## Calculated Fermi velocity and density of states near the Fermi level of crystals that contain nitrogen

Each row gives the calculated Fermi velocity and density of states near the Fermi level of one of 9 crystals that contain nitrogen (LDA, ABINIT). The geometries come from an earlier relaxation with r2SCAN.

| crystal | structure | mean Fermi velocity (×10⁵ m/s) | DOS within 0.2 eV of the Fermi level (states/eV per atom) |
|---|---|---|---|
| ZrN | rock salt | 10.17 | 0.334 |
| Ag2HN | R3m | 2.07 | 0.198 |
| ZrTiN2 | R-3m | 6.66 | 0.402 |
| TiNbN2 | Pmm2 | 2.80 | 0.617 |
| NbMoN2 | P-6m2 | 4.85 | 0.453 |
| WMoN2 | P-6m2 | 6.18 | 0.535 |
| Al2AsN | P-4m2 | 4.41 | 0.189 |
| TaMoN2 | P-6m2 | 4.79 | 0.458 |
| ZrNbN2 | R-3m | 8.20 | 0.368 |

The highest density of states near the Fermi level belongs to TiNbN2 (0.617 states/eV per atom), the lowest to Al2AsN (0.189 states/eV per atom). Here density of states near the Fermi level and Fermi velocity vary without a clear connection. Averaged over the 3 crystals that contain molybdenum, the density of states near the Fermi level is 0.482 states/eV per atom, against 0.351 states/eV per atom for the remainder.